Using G0W0@r2SCAN as implemented in VASP 6.6.1, we computed the band gaps of 13 crystals that contain oxygen. The table below summarizes these values. All structures had previously been relaxed with r2SCAN, a different method from the one used for the properties. No calculation is needed for the mean atomic mass, which follows from the formula of each crystal.

\begin{tabular}{lrr}
\hline
crystal & mean atomic mass (u) & band gap (eV) \\
\hline
GeO2 (P3\_121) & 34.9 & 6.51 \\
Sr2ZrTiO6 (P4/mmm) & 41.0 & 3.62 \\
Ge4PbO9 (C2) & 45.8 & 5.47 \\
BaHfAl2O6 (P4/mmm) & 46.6 & 3.61 \\
BaSrZr2O6 (I-42m) & 50.3 & 5.23 \\
SrO (P6\_3/mmc) & 51.8 & 4.18 \\
Ba2ZrSnO6 (Fm-3m) & 58.1 & 6.17 \\
Ba2HfTiO6 (P4/mmm) & 59.7 & 3.42 \\
ZrHf3O8 (Cmmm) & 62.9 & 5.07 \\
Ba2ZrHfO6 (Fm-3m) & 64.0 & 5.06 \\
PbZrO3 (cubic perovskite) & 69.3 & 2.81 \\
ScTaPb2O6 (Pmm2) & 73.6 & 3.33 \\
ZrHfPb2O6 (P4/mmm) & 78.0 & 2.79 \\
\hline
\end{tabular}

There is a broad tendency for the band gap to be smaller in crystals whose mean atomic mass is higher. Compare Ba2ZrSnO6 with Sr2ZrTiO6. The mean atomic mass is higher for Ba2ZrSnO6 (58.1 u against 41.0 u), but the band gap of Ba2ZrSnO6 is larger (6.17 eV against 3.62 eV). The same kind of exception also appears for ZrHf3O8 and BaHfAl2O6, where the higher mean atomic mass belongs to ZrHf3O8 (62.9 u against 46.6 u) and yet the band gap of ZrHf3O8 is larger, at 5.07 eV compared with 3.61 eV for BaHfAl2O6. The 4 crystals that contain lead have a mean band gap of 3.60 eV, while the others average 4.76 eV. The band gap ranges from 2.79 eV for ZrHfPb2O6 up to 6.51 eV for GeO2.